## On the effective electron mass and effective hole mass of crystals that contain potassium

The following table holds the effective electron mass and effective hole mass of 12 crystals that contain potassium. Each value was obtained from a PBEsol calculation in SIESTA 5.4.2.

| crystal | structure | electron mass (mₑ) | hole mass (mₑ) |
|---|---|---|---|
| KLaSi2O6 | Pmn2_1 | 0.544 | 4.24 |
| RbKI2O8 | R-3m | 0.764 | 3.32 |
| K2TaVO6 | Amm2 | 0.726 | 1.50 |
| KScSn2O6 | P4/mmm | 0.224 | 1.49 |
| K4AgAuSbP | Cm | 0.304 | 1.38 |
| K5Ca2P3 | I4/mmm | 0.205 | 0.66 |
| K5SrCaP3 | I-4m2 | 0.195 | 0.65 |
| KAg3Br4 | Pm-3m | 0.206 | 0.64 |
| KInTe2 | I4/mcm | 0.249 | 0.56 |
| K2AgBiCl6 | Fm-3m | 0.368 | 0.38 |
| KZnSb | P-6m2 | 0.064 | 0.14 |
| CsKSn2Cl6 | P4/mmm | 0.140 | 0.06 |

- At 0.764 mₑ, the effective electron mass of RbKI2O8 is the largest in the table. At the other end stands KZnSb, with 0.064 mₑ.
- As a rule, a larger effective hole mass goes with a larger effective electron mass, though the rule need not hold for every pair.
- The tendency does not hold for K5Ca2P3 and K2AgBiCl6. Although the effective hole mass is larger for K5Ca2P3, at 0.66 mₑ compared with 0.38 mₑ, its effective electron mass of 0.205 mₑ is smaller than the 0.368 mₑ of K2AgBiCl6.
- The tendency also fails for K5SrCaP3 and KInTe2. The effective hole mass is larger for K5SrCaP3 (0.65 mₑ) than for KInTe2 (0.56 mₑ). The effective electron mass, by contrast, is smaller for K5SrCaP3 (0.195 mₑ) than for KInTe2 (0.249 mₑ).
- The 4 crystals that contain oxygen have a mean effective electron mass of 0.565 mₑ. The others average 0.216 mₑ.
- K2TaVO6 and KScSn2O6 match closely in effective hole mass, at 1.50 mₑ and 1.49 mₑ respectively. Their effective electron masses, 0.726 mₑ and 0.224 mₑ, do not.